Below are the density of states near the Fermi level, surface energy and mean nearest-neighbour distance of 10 films with (001) faces, obtained from PBEsol calculations in GPAW.

| crystal | crystal structure | film | DOS within 0.2 eV of the Fermi level (states/eV per atom) | surface energy (J/m²) | mean nearest-neighbour distance (Å) |
|---|---|---|---|---|---|
| TiTa2C3(001) | I4/mmm | 13.2 Å | 0.3 | 1.6 | 2.1300 |
| Al4Cu(001) | I4/m | 3.9 Å | 0.8 | 1.1 | 2.5718 |
| BaPb(001) | Cmcm | 12.0 Å | 0.7 | 0.5 | 3.3444 |
| AlMoB(001) | Cmcm | 7.7 Å | 0.5 | 3.1 | 2.1408 |
| NiB(001) | Cmcm | 8.9 Å | 0.3 | 2.8 | 1.9279 |
| Y5Ru2(001) | C2/c | 7.1 Å | 0.8 | 1.4 | 2.6557 |
| YAs(001) | rock salt | 23.0 Å | 0.1 | 0.8 | 2.8497 |
| CuSe2(001) | Pa-3 | 12.1 Å | 0.6 | 0.3 | 2.4039 |
| Ti2N(001) | I4_1/amd | 11.0 Å | 0.6 | 2.1 | 2.0404 |
| InN(001) | rock salt | 14.0 Å | 0.1 | 0.9 | 2.3079 |

- The lowest surface energy, 0.3 J/m², belongs to CuSe2(001), and the highest, 3.1 J/m², to AlMoB(001).
- Ordered by surface energy, the crystals fall roughly into the reverse order of mean nearest-neighbour distance.
- The trend does not hold for AlMoB(001) relative to Ti2N(001). The surface energy is higher for AlMoB(001) (3.1 J/m²) than for Ti2N(001) (2.1 J/m²), while the mean nearest-neighbour distance is larger for AlMoB(001) (2.1408 Å) than for Ti2N(001) (2.0404 Å).